The table below lists the formation energies of 15 crystals of space group Imm2, calculated with PBEsol in Quantum ESPRESSO. Note that the mean atomic mass column comes from the chemical formula, not from the calculations.

| crystal | formation energy (eV/atom) | mean atomic mass (u) |
|---|---|---|
| Si9C | 0.1043 | 26.48 |
| NiSi2P3 | −0.3004 | 34.63 |
| Sc2AlGaInN5 | −1.0428 | 37.15 |
| Ta3As2P | −0.7320 | 120.61 |
| In7P6N | −0.1343 | 71.69 |
| TaNb2CN2 | −1.0374 | 67.80 |
| GaIn4Sb3N2 | 0.0734 | 92.23 |
| Ga2BP3 | −0.2928 | 40.53 |
| TaNbSb2 | −0.1055 | 129.34 |
| MgZnAl2Ga2O8 | −2.4548 | 29.36 |
| Al2MoB2 | 0.0231 | 34.31 |
| IrRu3 | −0.0418 | 123.86 |
| BaSrCdO3 | −2.0806 | 64.23 |
| CoNiPtSi6 | −0.5188 | 53.47 |
| AlIn2AsN2 | −0.2775 | 59.93 |

MgZnAl2Ga2O8 shows the lowest formation energy (−2.4548 eV/atom), and Si9C the highest (0.1043 eV/atom). Comparing the formation energy with the mean atomic mass across the table, no consistent relation emerges.